### Crystals of space group R3: mean nearest-neighbour distance, density and band gap

Below are LDA results for 12 crystals of space group R3. The calculations were run in VASP and give the mean nearest-neighbour distance, density and band gap of each crystal.

```
crystal,mean nearest-neighbour distance (Å),density (g/cm³),band gap (eV)
Al4Pt3Rh,2.538,11.784,0.0
Al4NiPt3,2.492,11.421,0.0
Fe4Si3Pb,2.317,8.712,0.0
KLiTaNbO6,1.996,5.821,2.8
NaTaNbCuO6,1.974,6.881,0.8
Sc2TiZnO6,1.946,4.664,3.2
ScGa3O6,1.930,5.863,3.6
Na2TaVO6,1.921,5.757,1.8
AlGa3O6,1.892,6.004,3.6
ScAl2GaO6,1.887,4.702,4.7
ScAl3O6,1.874,4.082,5.1
Li2TaVO6,1.848,5.930,2.4
```

There is an inverse tendency between density and band gap. Crystals with a higher density mostly show a smaller band gap. Compare AlGa3O6 with Na2TaVO6. The density is 6.004 g/cm³ for AlGa3O6 and 5.757 g/cm³ for Na2TaVO6. The band gap, however, is 3.6 eV for AlGa3O6 and 1.8 eV for Na2TaVO6, so that of AlGa3O6 is larger.